**Table of crystals that contain copper with their Debye temperature, density of states near the Fermi level and Young's modulus**

This covers 6 crystals that contain copper. The Debye temperature, density of states near the Fermi level and Young's modulus in the table were all obtained from WC calculations in SIESTA.

| crystal | structure | elastic Debye temperature (K) | DOS within 0.2 eV of the Fermi level (states/eV per atom) | Young's modulus (GPa) |
|---|---|---|---|---|
| CuSn4 | Ccce | 184 | 0.43 | 51 |
| CuO | P4_2/mmc | 262 | 0.53 | 52 |
| LaCu2 | P6/mmm | 232 | 0.59 | 71 |
| CuAg3 | Cu3Au type | 265 | 0.26 | 110 |
| HfZnCu2 | Heusler | 316 | 0.32 | 153 |
| CaCuO2 | P4/mmm | 576 | 0.18 | 191 |

As a rule, a higher Debye temperature goes along with a lower density of states near the Fermi level in this table, though it doesn't hold for every pair. It doesn't hold for CuO and CuSn4. With 262 K against 184 K, CuO has the higher Debye temperature of the two, yet its density of states near the Fermi level (0.53 states/eV per atom) is higher than that of CuSn4 (0.43 states/eV per atom). Compare CuO (Debye temperature 262 K, density of states near the Fermi level 0.53 states/eV per atom) with CuAg3 (Debye temperature 265 K, density of states near the Fermi level 0.26 states/eV per atom): close in the first, clearly apart in the second. At the top end for density of states near the Fermi level is LaCu2 with 0.59 states/eV per atom. At the bottom is CaCuO2 with 0.18 states/eV per atom.